Table of minimum direct gap, volume per atom and density for crystals that contain germanium

The table lists the minimum direct gap, volume per atom and density of 10 crystals that contain germanium. All values were calculated with AM05 in VASP 6.6.1.

| crystal | structure | minimum direct gap (eV) | volume per atom (Å³) | density (g/cm³) |
|---|---|---|---|---|
| Hf4PdPt3Ge4 | P-43m | 0.93 | 18.743 | 12.52 |
| SiGeSn2O8 | I-4 | 1.61 | 10.097 | 6.39 |
| SiGeO4 | Pnc2 | 3.39 | 8.455 | 5.39 |
| SiGe3 | P-3m1 | 0.26 | 22.003 | 4.64 |
| SiGe3 | P3m1 | 0.23 | 22.293 | 4.58 |
| SiGe2 | P-6m2 | 0.19 | 22.015 | 4.36 |
| GeO2 | P4_12_12 | 3.53 | 15.529 | 3.73 |
| SiGeN2O | Cm | 3.93 | 12.989 | 3.70 |
| GeO2 | P6_222 | 3.37 | 16.478 | 3.51 |
| Si5Ge | Pmma | 0.61 | 20.471 | 2.88 |

No consistent relation between the density and the volume per atom appears in this set. Mean atomic mass divided by volume per atom gives density. The units u/Å³ convert to g/cm³ by a factor of 1.6605. Of all entries, Hf4PdPt3Ge4 has the highest density: 12.52 g/cm³. At the other end is Si5Ge, with 2.88 g/cm³.